Results for crystals that contain nickel: density of states near the Fermi level and Fermi velocity

FLEUR MaX-R8.1 was used with PBEsol to calculate the density of states near the Fermi level and Fermi velocity of 8 crystals that contain nickel. The table gives the results. Before these calculations, the structures had been relaxed with r2SCAN. The mean atomic mass comes from the formula alone. No calculation is needed for it.

\begin{tabular}{lrrrr}
\hline
crystal & structure & DOS within 0.2 eV of the Fermi level (states/eV per atom) & mean Fermi velocity (×10⁵ m/s) & mean atomic mass (u) \\
\hline
AlCoNi & half-Heusler & 1.68 & 1.674 & 48.2 \\
ZrNbNi2 & Pm & 1.09 & 1.882 & 75.4 \\
NiCuRu & Imm2 & 1.53 & 2.047 & 74.4 \\
NiS & NiAs type & 0.65 & 3.552 & 45.4 \\
InNiAu2 & P4/mmm & 0.56 & 5.299 & 141.9 \\
NiSi & Pmmn & 0.28 & 5.773 & 43.4 \\
Al2Ni & I4/mmm & 0.27 & 7.695 & 37.6 \\
Al2NiAg & Heusler & 0.23 & 10.860 & 55.1 \\
\hline
\end{tabular}

- The Fermi velocity ranges from 1.674 ×10⁵ m/s for AlCoNi to 10.860 ×10⁵ m/s for Al2NiAg.
- Crystals with a higher density of states near the Fermi level mostly have a lower Fermi velocity.
- NiCuRu is an exception. Its density of states near the Fermi level is higher than that of ZrNbNi2, 1.53 states/eV per atom against 1.09 states/eV per atom. Yet its Fermi velocity is higher, 2.047 ×10⁵ m/s against 1.882 ×10⁵ m/s.
- Averaged over the 3 crystals that contain aluminium, the Fermi velocity is 6.743 ×10⁵ m/s. Averaged over the others, it is 3.711 ×10⁵ m/s.